Onset of strong absorption and median optical transition energy of crystals of three elements

Each row of the table is one of 9 crystals of three elements. The columns give the onset of strong absorption and median optical transition energy from HSE06+D3 calculations. VASP was used for all of them.

```
crystal          onset of absorption above 10 per μm (eV)  median optical transition energy (eV)
Bi2TeSe2 (R-3m)                                      1.80                                  2.980
Zr2PtS6 (P-31m)                                      2.33                                  4.917
AuCN (P6mm)                                          3.30                                  7.159
CuCN (P6mm)                                          3.77                                  7.713
AgCN (P6mm)                                          4.35                                  8.733
ScNbF8 (Amm2)                                        7.27                                 12.254
NbInF8 (Amm2)                                        7.08                                 12.716
NbGaF8 (Cmmm)                                        7.65                                 12.963
NbAlF8 (Amm2)                                        7.98                                 13.495
```

The onset of strong absorption and the median optical transition energy tend to go together. A higher onset of strong absorption mostly comes with a higher median optical transition energy. An exception appears with ScNbF8 and NbInF8. Of the two, ScNbF8 has the higher onset of strong absorption: 7.27 eV versus 7.08 eV. Its median optical transition energy, however, is lower: 12.254 eV versus 12.716 eV.

Of all crystals in the table, NbAlF8 has the highest onset of strong absorption, at 7.98 eV. The lowest onset of strong absorption belongs to Bi2TeSe2, at 1.80 eV. The mean onset of strong absorption is 7.50 eV for the 4 crystals that contain niobium. It is 3.11 eV for the others.